The table lists the volume per atom and Grüneisen parameter of 6 crystals of space group P-43m that contain oxygen, which I calculated with PET-OMAD-S in UPET. Unlike the other columns, the mean atomic mass follows directly from the formula.

| crystal | volume per atom (Å³) | mean atomic mass (u) | Grüneisen parameter at 300 K |
|---|---|---|---|
| Zn4TeO3 | 14.9 | 54.6 | 1.144 |
| Zn4Te3O | 23.0 | 82.5 | 0.991 |
| Zn4Se3O | 19.3 | 64.3 | 0.810 |
| Zn4S3O | 17.1 | 46.7 | 0.759 |
| Zn4SO3 | 13.4 | 42.7 | 0.648 |
| Zn4SeO3 | 13.9 | 48.6 | 0.599 |

Crystals with a higher mean atomic mass mostly have a larger Grüneisen parameter as well. Zn4Te3O and Zn4TeO3 go against this. Zn4Te3O has the higher mean atomic mass of the two (82.5 u against 54.6 u), but its Grüneisen parameter of 0.991 is smaller than the 1.144 of Zn4TeO3. The series Zn4S3O 0.759, Zn4Se3O 0.810, Zn4Te3O 0.991 changes a single element down its group, and the Grüneisen parameter rises step by step. Zn4TeO3 has the largest Grüneisen parameter in the table (1.144), and Zn4SeO3 has the smallest Grüneisen parameter (0.599).